## Table of mean nearest-neighbour distance and lattice parameter c for crystals of the WC type

For 10 crystals of the WC type, I calculated the mean nearest-neighbour distance and lattice parameter c with r2SCAN as implemented in the unnamed plane-wave code. The results are collected in the following table.

```
crystal  mean nearest-neighbour distance (Å)  c (Å)
TiCu                                    2.69   4.52
AlN                                     2.07   2.56
CuAu                                    2.69   4.27
InN                                     2.36   2.92
IrRu                                    2.67   4.32
MoGe                                    2.57   3.55
TiSe                                    2.60   3.38
HfS                                     2.61   3.43
TiS                                     2.48   3.21
ZrC                                     2.39   2.93
```

In general, the mean nearest-neighbour distance is larger where the lattice parameter c is larger, though not in every case. For IrRu and CuAu, the trend is reversed: IrRu has the larger lattice parameter c of the two (4.32 Å and 4.27 Å), but the mean nearest-neighbour distance of IrRu (2.67 Å) is smaller than that of CuAu (2.69 Å).